## Calculated values of Fermi velocity, formation energy, density of states near the Fermi level and density for crystals of space group P4/mmm

The following table gives the Fermi velocity, formation energy, density of states near the Fermi level and density for 10 crystals of space group P4/mmm. These values come from r2SCAN calculations carried out in GPAW 26.7.0.

```
crystal   mean Fermi velocity (×10⁵ m/s)  formation energy (eV/atom)  DOS within 0.2 eV of the Fermi level (states/eV per atom)  density (g/cm³)
CaCuO2                               6.8                     -1.9608                                                       0.17              4.8
ZnSnTeSe                             7.8                     -0.2933                                                       0.26              6.4
Al2Pt                                8.5                     -0.6343                                                       0.39              7.8
HgZnTe2                              7.7                     -0.1239                                                       0.40              8.3
Mn2CoPt                              3.9                     -0.4172                                                       0.45             11.2
Al2SbAs                              6.4                     -0.0454                                                       0.49              4.9
NbCo2Ir                              3.6                     -0.2357                                                       0.64             13.0
TaCo2Ru                              3.4                     -0.1008                                                       0.90             13.0
ZnRu2Ge                              3.8                     -0.1245                                                       0.98             10.5
Li3La                                1.7                      0.2763                                                       1.43              2.4
```

The 3 crystals that contain cobalt have a mean density of 12.4 g/cm³, compared with 6.4 g/cm³ for the others. In this table, the density and the Fermi velocity vary largely independently of each other.